### Table of gap between filled and empty levels and defect formation energy for hydrogen interstitials in crystals that contain fluorine

Listed below are 8 hydrogen interstitials in crystals that contain fluorine with their gap between filled and empty levels and defect formation energy, as obtained from PBE calculations in GPAW.

| crystal | crystal structure | defect | gap between filled and empty levels (eV) | defect formation energy (eV) |
|---|---|---|---|---|
| BaSr3F8 | Pm-3m | H interstitial, cell of 25 atoms | 3.518 | 2.42 |
| MgZnF4 | Cmmm | H interstitial, −2% biaxial strain in the (001) plane, cell of 25 atoms | 1.675 | 3.00 |
| Na3HfF8 | Cmcm | H interstitial, cell of 25 atoms | 1.330 | −3.79 |
| InHF2 | P4/mmm | H interstitial, cell of 33 atoms | 0.964 | 2.36 |
| Cs2NaYF6 | Fm-3m | H interstitial, cell of 31 atoms | 0.000 | 4.21 |
| PbClF | P4/nmm | H interstitial, cell of 25 atoms | 0.000 | 2.71 |
| NiF2 | P4_2/mnm | H interstitial, cell of 25 atoms | 0.000 | 1.32 |
| Cs4PtIrF12 | P-3m1 | H interstitial, cell of 37 atoms | 0.000 | 0.03 |

Sorting the entries by gap between filled and empty levels does not bring the defect formation energy into any clear order.